Listed: 8 crystals of three elements, with their effective electron mass, volume per atom and minimum direct gap from vdW-DF-cx calculations in SIESTA 5.4.2.

| crystal | structure | electron mass (mₑ) | volume per atom (Å³) | minimum direct gap (eV) |
|---|---|---|---|---|
| Sn4Se3S | Pm | 0.1 | 26.3 | 0.65 |
| CsPbBr3 | cubic perovskite | 0.2 | 41.5 | 1.61 |
| LiNbCl6 | R-3 | 1.5 | 22.7 | 2.05 |
| Sc2I3Br3 | R3 | 1.7 | 32.1 | 2.21 |
| K3NbO8 | I-42m | 2.3 | 15.1 | 2.88 |
| ScBO3 | R-3c | 1.4 | 10.0 | 4.34 |
| Si2GeO6 | C222 | 0.7 | 14.7 | 4.35 |
| Ca2SiO4 | I4/mmm | 0.6 | 10.7 | 5.18 |

Minimum direct gap and volume per atom mostly run opposite: a larger minimum direct gap usually means a smaller volume per atom. CsPbBr3 and Sn4Se3S go against this. CsPbBr3 has the larger minimum direct gap (1.61 eV against 0.65 eV), yet its volume per atom is larger: 41.5 Å³ against 26.3 Å³. Mean volume per atom: 12.6 Å³ for the 4 crystals that contain oxygen, 30.6 Å³ for the rest.